Below are the Fermi velocity and formation energy of 6 crystals of two elements. They were calculated with rev-vdW-DF2. The program was VASP.

```
crystal	mean Fermi velocity (×10⁵ m/s)	formation energy (eV/atom)
InCd (WC type)	12.43	0.0461
BiI (CsCl type)	7.46	-0.0177
GaSe (NiAs type)	8.09	-0.3748
TiTe2 (R3m)	2.47	-0.6095
FeS (NiAs type)	2.66	-0.4429
GaSe (rock salt)	9.49	-0.3979
```

The formation energy ranges from −0.6095 eV/atom for TiTe2 to 0.0461 eV/atom for InCd. Where the Fermi velocity is higher, the formation energy is usually higher too. GaSe (rock salt) and BiI go against this tendency. The Fermi velocity of GaSe (rock salt) is higher, at 9.49 ×10⁵ m/s against 7.46 ×10⁵ m/s. Yet its formation energy is lower, at −0.3979 eV/atom against −0.0177 eV/atom.